Mean nearest-neighbour distance, band gap and formation energy of crystals that contain potassium

The following table collects the mean nearest-neighbour distance, band gap and formation energy for 17 crystals that contain potassium. Every entry comes from a calculation with PBEsol in GPAW 26.7.0.

| crystal | structure | mean nearest-neighbour distance (Å) | band gap (eV) | formation energy (eV/atom) |
|---|---|---|---|---|
| RbKBa6 | P-6m2 | 4.37 | 0.0 | 0.12 |
| KBa3 | P6_3/mmc | 4.35 | 0.0 | 0.11 |
| CsK2Na | P4/mmm | 4.32 | 0.0 | 0.02 |
| KIn3 | Fm-3m | 3.28 | 0.0 | -0.03 |
| KBaH3 | cubic perovskite | 2.51 | 1.7 | -0.11 |
| KNa4CuSb2 | R-3m | 2.94 | 0.6 | -0.34 |
| KCdP | P4/nmm | 2.91 | 0.6 | -0.37 |
| KHgAs | P6_3/mmc | 2.95 | 0.0 | -0.37 |
| K6I3N | Fm-3m | 3.01 | 0.0 | -0.78 |
| CsK3Ag4O4 | Imm2 | 2.26 | 1.5 | -0.78 |
| K2CuPbI6 | Fm-3m | 3.05 | 0.0 | -0.92 |
| K2Cu2Br3Cl3 | Cm | 2.52 | 0.0 | -1.06 |
| RbKCu2Br3Cl3 | Cm | 2.54 | 0.0 | -1.07 |
| CsK2GaCl6 | Fm-3m | 2.75 | 3.7 | -1.61 |
| K2CaC2O6 | R-3m | 1.66 | 4.4 | -2.09 |
| KCdF3 | cubic perovskite | 2.37 | 2.9 | -2.39 |
| KBaHfNbO6 | F-43m | 2.18 | 2.4 | -3.02 |

Now compare formation energy with mean nearest-neighbour distance. On the whole, the crystals with a higher formation energy are also the ones whose mean nearest-neighbour distance is larger. An exception appears with KBaH3 and K2CuPbI6. Although KBaH3 has the higher formation energy (-0.11 eV/atom against -0.92 eV/atom), its mean nearest-neighbour distance of 2.51 Å is smaller than the 3.05 Å of K2CuPbI6. The same kind of exception turns up again for CsK3Ag4O4 and CsK2GaCl6. Here CsK3Ag4O4 has the higher formation energy, -0.78 eV/atom against -1.61 eV/atom for CsK2GaCl6, yet its mean nearest-neighbour distance of 2.26 Å is smaller than the 2.75 Å found for CsK2GaCl6. If we pick out the 3 crystals that contain oxygen, their mean formation energy is -1.96 eV/atom, compared with -0.63 eV/atom for the remaining ones. As a rule, PBEsol underestimates band gaps compared with measurement. As always with such calculations, they do not show whether all of these crystals can be made, and some have only been studied on paper.